# Density of states near the Fermi level, band gap and volume per atom for a set of crystals of four elements

Listed below are 12 crystals of four elements with their density of states near the Fermi level, band gap and volume per atom. These are calculated values, obtained with r2SCAN in VASP 6.6.1.

```
crystal              DOS within 0.2 eV of the Fermi level (states/eV per atom)  band gap (eV)  volume per atom (Å³)
Cs2AlTlCl6 (P4/mmm)                                                        0.1            0.0                 32.53
Zr6FeTeS (P-6)                                                             0.8            0.0                 19.72
Sr2LaZrO6 (Fm-3m)                                                          0.7            0.0                 16.46
ZrNbV2Si4 (Pmm2)                                                           0.6            0.0                 15.14
HfTiV2Si4 (R3m)                                                            0.7            0.0                 15.01
TaWMoP3 (Amm2)                                                             0.4            0.0                 14.90
CoPd3Si3Ge (Pm)                                                            0.3            0.0                 14.26
InCuSn2O6 (R3)                                                             0.7            0.0                 12.42
TiNbWC2 (R3m)                                                              0.3            0.0                 12.14
Co4NiCu2Ir (P2/m)                                                          0.9            0.0                 11.61
TaNb3CN3 (Pmm2)                                                            0.5            0.0                 10.87
SrNbAl2O6 (R32)                                                            0.5            0.0                 10.18
```

As far as this table shows, the volume per atom gives no clear indication of the density of states near the Fermi level.

I should add that these calculations say nothing about whether every one of these crystals can be made. Some are known only on paper.